We calculated the minimum direct gap, effective hole mass and effective electron mass of 8 crystals that contain sulfur with LAK, using VASP, and the results are given below. The geometries used here came from an earlier relaxation with PBE. The mean atomic mass followed directly from the chemical formula. These results did not establish that all the crystals can be made, and some of them exist only on paper.

| crystal | structure | minimum direct gap (eV) | mean atomic mass (u) | hole mass (mₑ) | electron mass (mₑ) |
|---|---|---|---|---|---|
| MgS | P6_3mc | 4.46 | 28 | 0.87 | 0.29 |
| YbZnS2 | R-3m | 3.59 | 76 | 0.65 | 0.34 |
| Rb2Pd3S4 | Fddd | 1.71 | 69 | 4.57 | 1.04 |
| SiGe3S8 | C2 | 2.62 | 42 | 0.93 | 0.66 |
| Cd5Hg3SeS7 | R3m | 0.34 | 92 | 0.30 | 0.10 |
| Cd3Sn3Se5S | P3m1 | 1.15 | 93 | 0.98 | 0.82 |
| Mg3Cd5SeS7 | R3m | 2.15 | 59 | 0.63 | 0.24 |
| MgZn2SeS2 | P3m1 | 2.65 | 50 | 0.44 | 0.22 |

Of all entries, the minimum direct gap was largest for MgS (4.46 eV) and smallest for Cd5Hg3SeS7 (0.34 eV). Where the minimum direct gap was larger, the mean atomic mass was usually lower. A counterexample was YbZnS2 compared with SiGe3S8. Its minimum direct gap of 3.59 eV exceeded the 2.62 eV of SiGe3S8, but its mean atomic mass of 76 u was higher than the 42 u of SiGe3S8.